Table of Poisson's ratio and Young's modulus for crystals that contain manganese

This data set holds 18 crystals that contain manganese with their Poisson's ratio and Young's modulus, all calculated with MACE-MPA-0 using MACE 0.3.16.

```
crystal                    Poisson's ratio  Young's modulus (GPa)
MnFeCo (Fmm2)                        0.213                    163
YMn6Si3Ge2Sn (P-6m2)                 0.223                    191
MnAl2Mo3 (P4mm)                      0.322                    193
MnFeCo (I4mm)                        0.214                    161
MnAu (CsCl type)                     0.404                     65
MnTlF3 (cubic perovskite)            0.307                     69
Mn2FePd4Pt (Pmm2)                    0.316                    171
Mn2Cu4SiGeS8 (Pm)                    0.343                     68
MnCu3 (Pmmm)                         0.336                    124
MnNi4Cu3 (I4/mmm)                    0.297                    193
MnNi5Pt2 (Cmmm)                      0.300                    239
MnFeCo2 (Imm2)                       0.326                    150
Mn2NiAg (P4/mmm)                     0.319                    123
MnFe2Co (Pmmm)                       0.284                    214
MnCd3S4 (Pmm2)                       0.370                     41
MnCo2Pb (Heusler)                    0.323                    164
MnFeCo5Pt (Pmmm)                     0.300                    216
K2MnPI (Ima2)                        0.351                     16
```

MnNi5Pt2 came out with the highest Young's modulus (239 GPa), while K2MnPI had the lowest (16 GPa). A higher Poisson's ratio tended to go with a lower Young's modulus in this table. MnAl2Mo3 and MnFeCo (I4mm) did not fit this. The Poisson's ratio of MnAl2Mo3 was higher (0.322 against 0.214), but its Young's modulus, 193 GPa, was higher than the 161 GPa of MnFeCo (I4mm). The mean Young's modulus was 209 GPa for the 3 crystals that contain platinum and 129 GPa for the rest.